The table lists work function and density of states near the Fermi level for 17 films that contain germanium, calculated with PBEsol in Quantum ESPRESSO. The structures used here are PBE relaxations.

| crystal | crystal structure | film | work function (eV) | DOS within 0.2 eV of the Fermi level (states/eV per atom) |
|---|---|---|---|---|
| TiNbGe2(010) | Cmmm | 9.5 Å | 3.870 | 0.70 |
| TiSiGe(001) | C2/c | 8.7 Å | 3.908 | 0.78 |
| HfPtGe2(010) | Pmn2_1 | 11.7 Å | 3.941 | 0.56 |
| CrGeTe2(10-10) | – | 11 Å, Te at the surface | 4.443 | 0.35 |
| WSiGe(110) | – | 12 Å, Ge at the surface | 4.449 | 0.63 |
| Si2GeC(11-20) | R3m | 6.9 Å | 4.517 | 0.30 |
| Al2Pd3Ge(001) | – | 7 Å, Ge at the surface | 4.530 | 0.33 |
| Ni4Si3Ge(001) | – | 11 Å, Ge at the surface | 4.563 | 0.40 |
| Cr3Ge3Te4S2(10-10) | – | 11 Å, S at the surface | 4.655 | 0.36 |
| Ni2SiGe(100) | P2_1 | 9.3 Å | 4.662 | 0.41 |
| NiGe(100) | Pnma | 10.8 Å | 4.707 | 0.46 |
| CoNi2PtSi6Ge2(11-20) | – | 8 Å, Pt at the surface | 4.780 | 0.20 |
| NiPdSiGe(010) | – | 12 Å, Ge at the surface | 4.806 | 0.54 |
| Pd2SiGe(100) | Pmn2_1 | 3.5 Å | 4.813 | 0.40 |
| CoNiSi3Ge(11-20) | – | 8 Å, Co at the surface | 4.935 | 0.43 |
| Ni2Pd2PtSi2Ge(010) | – | 12 Å, Pt at the surface | 5.058 | 0.53 |
| Pt2W5Si5Ge3(110) | – | 12 Å, Pt at the surface | 5.074 | 0.54 |

Between the density of states near the Fermi level and the work function of these crystals no clear connection appears. Of all crystals here, TiSiGe(001) has the highest density of states near the Fermi level and CoNi2PtSi6Ge2(11-20) the lowest.